### Defect formation energy and outward shift of the neighbours for a set of point defects in crystals that contain nitrogen

Listed here are the defect formation energy and outward shift of the neighbours of 19 point defects in crystals that contain nitrogen, as obtained from SevenNet-0 calculations run in SevenNet.

```
crystal     crystal structure                                                                               defect  defect formation energy (eV)  mean outward shift of neighbours (Å)
HfWN2                   P-6m2                                   N vacancy (next to 2 Hf and 3 W), cell of 31 atoms                           0.8                                 0.136
ScAlInN3                 P3m1                                    Sc-on-Al antisite (site 2 of 2), cell of 36 atoms                          -1.1                                 0.150
ZrHf4N5                   R3m                                           Hf vacancy (site 1 of 4), cell of 29 atoms                           2.2                                 0.332
ScAlN2                   P3m1                                                         Sc vacancy, cell of 35 atoms                           8.6                                 0.191
GaAl3N4                    Cm  N vacancy (site 1 of 4), −2.25% biaxial strain in the (001) plane, cell of 31 atoms                           6.2                                -0.033
HfWN                     P31m                                            N vacancy (site 1 of 2), cell of 26 atoms                           2.2                                -0.076
NbMoN2                  P-6m2                                                          N vacancy, cell of 35 atoms                           0.5                                -0.117
MgSiN2                   P3m1                                                         Mg vacancy, cell of 35 atoms                           5.2                                 0.013
Y2ScAlN4                  R3m                                            N vacancy (next to 6 Y), cell of 31 atoms                           4.2                                 0.075
GeSn5N8                 F-43m                                  N vacancy (next to 1 Ge and 3 Sn), cell of 27 atoms                           0.8                                 0.011
AlGa4InN6                P3m1                                            N vacancy (site 2 of 6), cell of 35 atoms                           4.0                                -0.109
Si3Ge3N8                 R-3m                                           Si vacancy (4-fold site), cell of 27 atoms                           9.3                                 0.224
Si5GeN8                   I-4                                    Ge-on-Si antisite (site 1 of 2), cell of 28 atoms                           2.2                                 0.095
ScN                 rock salt                                                          N vacancy, cell of 31 atoms                           3.5                                 0.131
BN                zinc blende                                                          N vacancy, cell of 31 atoms                           3.5                                 0.221
TiMoN                    P3m1                                                          N vacancy, cell of 26 atoms                           2.7                                -0.020
Zr2Hf3N5                 R-3m                                           N vacancy (next to 6 Zr), cell of 29 atoms                           3.0                                -0.007
Si3GeSn2N8                 C2                                    Ge-on-Si antisite (site 1 of 2), cell of 28 atoms                           2.3                                 0.100
WMoN2                  Pmc2_1                                   N vacancy (next to 2 Mo and 4 W), cell of 31 atoms                           1.7                                -0.008
```

The largest outward shift of the neighbours in the table belongs to the Hf vacancy in ZrHf4N5, at 0.332 Å. The smallest belongs to the N vacancy in NbMoN2, at -0.117 Å. The outward shift of the neighbours does not follow the defect formation energy in any clear way here. Averaged over the 3 crystals that contain molybdenum, the outward shift of the neighbours is -0.048 Å. The remaining crystals give a mean of 0.091 Å. Defect energies are given for neutral defects, where atoms are taken from or given to the pure elements.